The table lists the volume per atom and density of 11 crystals that contain tungsten. All values were calculated with PW91 in VASP 6.6.1.

```
crystal,structure,volume per atom (Å³),density (g/cm³)
ZrWMo,Imma,18.521,11.1
TaW4Mo3,Cmmm,16.238,15.4
TaAl6W,Cmmm,15.599,7.0
NbAl6W,Cmmm,15.595,5.8
W2MoGe6,C222,15.575,10.7
Al5CuWMo,P4/mmm,14.812,6.7
WP,NiAs type,14.702,12.1
W2MoSi6,C222,13.662,8.5
W2C,Pbcn,12.656,16.6
WMoSi2C4,P3m1,11.796,6.8
WN,NiAs type,10.238,16.0
```

The largest value of the volume per atom is 18.521 Å³, for ZrWMo. The smallest is 10.238 Å³, for WN. The density and the volume per atom show no clear relation in this table. The density follows from two numbers: mean atomic mass and volume per atom. Take their ratio. With u and Å³, multiply by 1.6605 for g/cm³. Expect slightly large volumes from PW91. The densities will be slightly low.